Table of minimum direct gap and lattice parameter a for crystals of space group R3m that contain selenium

We calculate the minimum direct gap and lattice parameter a of 7 crystals of space group R3m that contain selenium. We use SCAN+rVV10 and run the calculations in VASP. The table below shows the results.

| crystal | minimum direct gap (eV) | a (Å) |
|---|---|---|
| CdSnPb2Se4 | 0.469 | 4.232 |
| InBiSe3 | 0.972 | 4.047 |
| MgGaInSe4 | 0.219 | 4.030 |
| MgCd3Se2S2 | 1.267 | 4.184 |
| GaSe | 1.202 | 3.760 |
| ScInSeS | 1.669 | 3.819 |
| YInSeS | 2.426 | 4.044 |

The lattice parameter a ranges from 3.760 Å for GaSe to 4.232 Å for CdSnPb2Se4. We find no clear link between the lattice parameter a and the minimum direct gap in these crystals. The lattice parameter a of MgGaInSe4 is 4.030 Å. The lattice parameter a of YInSeS is 4.044 Å, nearly the same. Yet the minimum direct gap is 0.219 eV for MgGaInSe4 and 2.426 eV for YInSeS.